Formation energy and mean nearest-neighbour distance for crystals of four elements

This table collects calculated formation energy and mean nearest-neighbour distance for 12 crystals of four elements, obtained with r2SCAN as implemented in VASP 6.6.1. The mean atomic mass is not a result of the calculations but follows directly from the formula.

```
crystal     structure  formation energy (eV/atom)  mean nearest-neighbour distance (Å)  mean atomic mass (u)
AlInB2N4        P-4m2                     -0.6174                                1.737                 27.43
SrMnInO4         I4mm                     -2.1426                                2.032                 45.91
Ti3SnPb2O9     P4/mmm                     -2.5065                                2.126                 54.71
HfTi3C2N2        Pmmm                     -1.5366                                2.154                 46.77
HfVSiC            R3m                     -0.5480                                2.251                 67.38
BaSrZr2O6      P4/mmm                     -3.6249                                2.253                 50.34
AlGa2In2P5       C222                     -0.4816                                2.412                 55.09
Ba2GeSe2S2     P2_1/m                     -1.6407                                2.522                 81.34
SrZrPI            R3m                     -1.2516                                2.847                 84.18
SrCaCd4Sb4       C2/m                     -0.6136                                2.966                106.44
Cs2LiLaBr6      Fm-3m                     -2.2340                                3.006                 89.11
Cs2AuBiI6      P4/mmm                     -1.0136                                3.225                143.32
```

In general, a higher mean atomic mass goes with a larger mean nearest-neighbour distance in this table, though not in every case. This does not hold for Ti3SnPb2O9 and HfTi3C2N2. The mean atomic mass of Ti3SnPb2O9 is higher (54.71 u against 46.77 u), while its mean nearest-neighbour distance is smaller (2.126 Å against 2.154 Å).